## Calculated values of minimum direct gaps for crystals that contain beryllium

For 8 crystals that contain beryllium, we calculated the minimum direct gaps with r2SCANh, using the unnamed plane-wave code. The results are given below. The geometries entering these calculations had been relaxed with PBEsol. No calculation enters the mean atomic mass, which is fixed by the chemical formula.

\begin{tabular}{lrrr}
\hline
crystal & structure & mean atomic mass (u) & minimum direct gap (eV) \\
\hline
MgBe3SeS3 & R3m & 28.31 & 3.52 \\
Be4HgSe4S & Imm2 & 58.46 & 2.65 \\
MgBe4Se4S & Imm2 & 40.83 & 3.54 \\
Be4CdSe4S & Imm2 & 49.64 & 3.41 \\
ZnBe3SeS3 & R3m & 33.45 & 3.92 \\
Be4SnSe4S & Imm2 & 50.27 & 1.50 \\
Be4PbSe4S & Imm2 & 59.12 & 1.67 \\
Be3CdSeS3 & R3m & 39.32 & 2.00 \\
\hline
\end{tabular}

The minimum direct gap spans from 1.50 eV for Be4SnSe4S to 3.92 eV for ZnBe3SeS3. Crystals with a larger minimum direct gap tend to have a lower mean atomic mass. The trend does not hold for Be4CdSe4S and Be3CdSeS3. Although the minimum direct gap of Be4CdSe4S is larger (3.41 eV compared with 2.00 eV), its mean atomic mass is higher, at 49.64 u against 39.32 u. The minimum direct gap of MgBe3SeS3 (3.52 eV) is close to that of MgBe4Se4S (3.54 eV), whereas their mean atomic mass differs clearly, 28.31 u compared with 40.83 u.